Values of mean nearest-neighbour distance and band gap calculated for crystals of space group P-43m that contain tellurium

The mean nearest-neighbour distance and band gap reported here for 6 crystals of space group P-43m that contain tellurium are calculated values. They were obtained with SIESTA, using PBE+D3(BJ). The column for the mean atomic mass contains no calculated results, since this quantity is determined by the formula.

```
crystal    mean nearest-neighbour distance (Å)  mean atomic mass (u)  band gap (eV)
Mg3Ag2Te4                                2.812                 88.78            1.1
CdHg3Te4                                 2.808                153.07            0.0
Hg4Te3Se                                 2.752                158.02            0.0
Cd3HgTe4                                 2.810                131.03            0.5
Hg4TeSe3                                 2.706                145.86            0.0
Na2Cd3Te4                                2.889                 99.29            1.1
```

The mean nearest-neighbour distance ranges from 2.706 Å for Hg4TeSe3 to 2.889 Å for Na2Cd3Te4. The band gaps and mean nearest-neighbour distances in the table are broadly correlated: crystals with a larger band gap mostly show a larger mean nearest-neighbour distance.

With PBE+D3(BJ), band gaps are generally underestimated relative to measured values.